### C-axis lattice thermal conductivity at 300 K, effective electron mass and formation energy in crystals of four elements

Here we compare c-axis lattice thermal conductivity at 300 K, effective electron mass and formation energy for 13 crystals of four elements. The values come from calculations with PBEsol, run in VASP 6.6.1.

| crystal | c-axis lattice thermal conductivity at 300 K (W/(m K)) | electron mass (mₑ) | formation energy (eV/atom) |
|---|---|---|---|
| AlGaIn2N4 (I-4) | 51 | 0.118 | -0.523 |
| MgPb2TeSe2 (I4/mmm) | 1 | 0.163 | -0.640 |
| Zn5HgSe2S4 (P3m1) | 1 | 0.113 | -0.643 |
| Zn2GaCuS4 (I-42m) | 20 | 0.153 | -0.714 |
| MgCdSeS (P3m1) | 9 | 0.159 | -0.934 |
| YAl2InN4 (I-4) | 20 | 0.249 | -1.086 |
| GaInAg2O4 (P-3m1) | 17 | 0.303 | -1.173 |
| AlGaAg2O4 (P-3m1) | 26 | 0.398 | -1.687 |
| Mg2ZnCdO4 (R-3m) | 5 | 0.251 | -1.995 |
| LiAlC2O6 (R-3) | 4 | 1.091 | -2.044 |
| AlGaIn2O6 (P-6m2) | 18 | 0.230 | -2.101 |
| CaLi2GeO4 (I-42m) | 5 | 0.469 | -2.351 |
| Ba2HfTiO6 (P4mm) | 6 | 0.628 | -3.353 |

A mean c-axis lattice thermal conductivity at 300 K of 26 W/(m K) holds for the 5 crystals that contain gallium. The remaining crystals average 6 W/(m K). In this table, c-axis lattice thermal conductivity at 300 K and effective electron mass show no clear relation.